# Computed ionisation energy, electron affinity and minimum direct gap, films with (110) faces

CP2K was used with LDA to calculate the ionisation energy, electron affinity and minimum direct gap of the 20 films with (110) faces tabulated below. The crystal structures had been relaxed beforehand with PBEsol, not with the method used for these calculations.

```
crystal          crystal structure                    film  ionisation energy (eV)  electron affinity (eV)  minimum direct gap (eV)
KF(110)                  rock salt                   9.4 Å                    5.90                   1.114                    4.781
YAl2N3(110)                 Cmc2_1                  10.0 Å                    4.04                   1.946                    2.091
YN(110)                  rock salt                   6.9 Å                    3.16                   2.255                    0.929
NaTlGeF6(110)                F-43m                  11.7 Å                    7.86                   2.784                    5.130
Si(110)                       Ia-3         4.7 Å, H-capped                    5.05                   2.991                    2.132
CsBrF(110)                  I4/mmm                   6.1 Å                    5.73                   3.132                    2.594
Si2N2O(110)                      –   9 Å, N at the surface                    7.17                   3.328                    3.923
YScInN3(110)                  I4mm                   4.7 Å                    3.94                   3.331                    0.604
Sc2InN3(110)                I4/mmm                   4.5 Å                    4.38                   3.381                    0.997
ScN(110)                 rock salt                   9.5 Å                    3.69                   3.393                    0.670
SiGe(110)              zinc blende        21.5 Å, H-capped                    4.24                   3.489                    0.792
Ge(110)                       Ia-3         7.4 Å, H-capped                    4.17                   3.578                    0.626
Sc3In2N5(110)               I4/mmm                   6.8 Å                    4.46                   3.729                    0.844
AlGaInSb2P(110)             C222_1                   5.7 Å                    4.57                   3.920                    0.857
Sc2GaInN4(110)              P4/mmm                   4.5 Å                    4.34                   4.163                    0.335
NaAgCl2(110)                P4/mmm                  11.0 Å                    5.30                   4.169                    2.374
Cs2InAgF6(110)               Fm-3m                   9.6 Å                    6.33                   4.425                    1.907
MgSiP2(110)                  I-42d                  16.2 Å                    5.68                   4.534                    1.147
BPC2(110)                        –  11 Å, B at the surface                    5.22                   4.823                    0.432
CdF2(110)                 fluorite                  15.2 Å                    7.77                   5.199                    2.798
```

Of the crystals listed, YN(110) has the lowest ionisation energy (3.16 eV) and NaTlGeF6(110) the highest (7.86 eV). On the whole, ionisation energy and minimum direct gap rise together: where the ionisation energy is higher, the minimum direct gap tends to be larger as well. One counter-example is BPC2(110), whose ionisation energy of 5.22 eV is higher than the 4.04 eV of YAl2N3(110). Even so, its minimum direct gap is smaller, at 0.432 eV compared with 2.091 eV. Sc2GaInN4(110) and YN(110) also run against the trend. At 4.34 eV, the ionisation energy of Sc2GaInN4(110) is higher than that of YN(110), which is 3.16 eV. Even so, Sc2GaInN4(110) has the smaller minimum direct gap: 0.335 eV, compared with 0.929 eV for YN(110).